Results for crystals of three elements: Young's modulus, volume per atom and density

The table below lists the Young's modulus, volume per atom and density of 9 crystals of three elements. I calculated all values with r2SCAN in the unnamed code.

<table>
<tr><th>crystal</th><th>structure</th><th>Young's modulus (GPa)</th><th>volume per atom (Å³)</th><th>density (g/cm³)</th></tr>
<tr><td>VMoN2</td><td>P-6m2</td><td>581</td><td>9.305</td><td>7.80</td></tr>
<tr><td>TaMoN2</td><td>P-6m2</td><td>501</td><td>10.450</td><td>12.11</td></tr>
<tr><td>Si4GeC5</td><td>P3m1</td><td>447</td><td>10.643</td><td>3.82</td></tr>
<tr><td>SrGeO3</td><td>cubic perovskite</td><td>332</td><td>11.000</td><td>6.29</td></tr>
<tr><td>TiTaSi4</td><td>P2/c</td><td>314</td><td>14.190</td><td>6.65</td></tr>
<tr><td>LuIn3C3</td><td>P6_3/mmc</td><td>201</td><td>15.968</td><td>8.25</td></tr>
<tr><td>Lu2SeS</td><td>P4/mmm</td><td>107</td><td>20.670</td><td>9.26</td></tr>
<tr><td>GaIn6As7</td><td>R3</td><td>79</td><td>27.587</td><td>5.52</td></tr>
<tr><td>ZnCdO2</td><td>Cm</td><td>75</td><td>13.838</td><td>6.29</td></tr>
</table>

In most cases, the crystal with the higher Young's modulus has the smaller volume per atom. One counterexample is LuIn3C3 compared with ZnCdO2. Its Young's modulus is higher (201 GPa versus 75 GPa), while its volume per atom is larger (15.968 Å³ versus 13.838 Å³). I find the highest Young's modulus for VMoN2 (581 GPa) and the lowest for ZnCdO2 (75 GPa).